For 11 single layers that contain oxygen, the electron affinity, mean nearest-neighbour distance and energy above the bulk were calculated with r2SCAN+D3(BJ), using the unnamed plane-wave code, and are collected in the following table.

```
crystal    electron affinity (eV)  mean nearest-neighbour distance (Å)  energy above the bulk (J/m²)
VMoO5                         5.5                               1.7064                         0.688
LuBiS2O                       3.9                               2.4362                         0.587
CdMoTeO6                      4.7                               1.8598                         0.560
HfW2O8                        5.0                               1.7889                         0.539
WMoO4                         5.5                               2.0185                         0.424
Au2SO4                        3.9                               1.6446                         0.331
MgMn2O8                       6.6                               1.6268                         0.319
CaCl2O4                       1.6                               1.6971                         0.317
LaYI2O2                       2.6                               2.6490                         0.261
Al2Si4O11                     2.1                               1.6278                         0.254
NbBr2O                        4.8                               2.2235                         0.244
```

The mean nearest-neighbour distance is largest for LaYI2O2 (2.6490 Å) and smallest for MgMn2O8 (1.6268 Å). In this table, the energy above the bulk does not follow the mean nearest-neighbour distance in any clear way.